The table lists the density of states near the Fermi level and work function of 7 films with (0001) faces that contain yttrium, calculated with PBEsol in VASP.

| crystal | crystal structure | film | DOS within 0.2 eV of the Fermi level (states/eV per atom) | work function (eV) |
|---|---|---|---|---|
| PrY2(0001) | – | 8 Å, Y at the surface | 3.4 | 3.780 |
| Y(0001) | hcp | 16.7 Å | 2.2 | 3.325 |
| Lu3Y2(0001) | – | 13 Å, Y at the surface | 2.2 | 3.403 |
| YHf(0001) | – | 11 Å, Hf at the surface | 2.1 | 3.985 |
| YZr(0001) | – | 11 Å, Zr at the surface | 2.0 | 3.996 |
| LaY(0001) | – | 11 Å, La at the surface | 1.9 | 3.191 |
| YAl3(0001) | P6_3/mmc | 9.1 Å | 0.7 | 3.876 |

Across the table, the density of states near the Fermi level and the work function vary without any evident connection. Of all entries, YZr(0001) has the largest work function, at 3.996 eV, and LaY(0001) the smallest work function, at 3.191 eV.